Data for crystals of space group P-6m2 that contain carbon: volume per atom and Debye temperature

Listed below are the volume per atom and Debye temperature of 14 crystals of space group P-6m2 that contain carbon. All values were obtained from calculations with PET-OMAD-S in UPET.

| crystal | volume per atom (Å³) | elastic Debye temperature (K) |
|---|---|---|
| Ta2V2CN3 | 9.732 | 592 |
| Ta2NbCN2 | 10.858 | 555 |
| V4AsPC2 | 11.151 | 684 |
| Hf2Ta2CN3 | 11.221 | 486 |
| VWC2 | 11.228 | 516 |
| HfTaC2 | 11.499 | 492 |
| NbRuCN | 11.803 | 384 |
| Mo2SiC | 12.225 | 613 |
| Ta6AlGeC4 | 12.987 | 411 |
| TiAlWC | 13.170 | 503 |
| HfRuWC | 13.563 | 369 |
| ZrAlWC | 14.659 | 452 |
| Cd3Pb3B2C2 | 19.110 | 205 |
| Cs2GeCS | 25.456 | 210 |

As a rule, the crystals with the larger volume per atom are those with the lower Debye temperature. Mo2SiC and Hf2Ta2CN3 run against this tendency. Although Mo2SiC has the larger volume per atom (12.225 Å³, compared with 11.221 Å³ for Hf2Ta2CN3), its Debye temperature of 613 K is higher than the 486 K of Hf2Ta2CN3.